Below are calculated values of the band gap, longitudinal speed of sound and bulk modulus for 17 crystals of three elements. The method throughout was LDA, run in SIESTA 5.4.2.

| crystal | band gap (eV) | longitudinal speed of sound (km/s) | bulk modulus (GPa) |
|---|---|---|---|
| YIn3N4 (Pm-3m) | 0.0 | 6.4 | 177.1 |
| HgCdTe2 (P4/mmm) | 0.0 | 3.4 | 66.7 |
| Cd2SO (P4/mmm) | 0.0 | 4.9 | 116.0 |
| TaAgO3 (cubic perovskite) | 1.7 | 6.4 | 247.8 |
| GaCuO2 (P6_3/mmc) | 1.2 | 6.2 | 173.1 |
| TiWSi2 (P-6m2) | 0.0 | 6.1 | 188.8 |
| ZnCd3S4 (P-43m) | 1.4 | 4.6 | 72.8 |
| BaSrH4 (P4/mmm) | 0.3 | 4.3 | 36.9 |
| Mg2SeS (Cm) | 2.9 | 5.2 | 54.6 |
| Ca3SnTe4 (Pm-3m) | 0.4 | 4.0 | 45.9 |
| SnSiO4 (F-43m) | 2.8 | 7.1 | 107.8 |
| TlCuTe2 (I-42d) | 0.0 | 3.2 | 49.0 |
| InAuO2 (R-3m) | 0.0 | 4.4 | 148.5 |
| IrRuO4 (I4_1md) | 0.0 | 6.8 | 321.8 |
| Hg3Te2Se (I-4m2) | 0.0 | 3.0 | 55.9 |
| ZrGeO4 (Cmmm) | 1.2 | 8.0 | 226.4 |
| Sn2SbBr (P-6m2) | 0.0 | 3.3 | 43.1 |

Taken across the table, the crystals with the higher bulk modulus mostly show the higher longitudinal speed of sound too. It does not hold for TiWSi2 against SnSiO4: bulk modulus 188.8 GPa against 107.8 GPa, but longitudinal speed of sound 6.1 km/s against 7.1 km/s, so the longitudinal speed of sound of TiWSi2 is lower.

With LDA, calculated band gaps generally come out smaller than measured.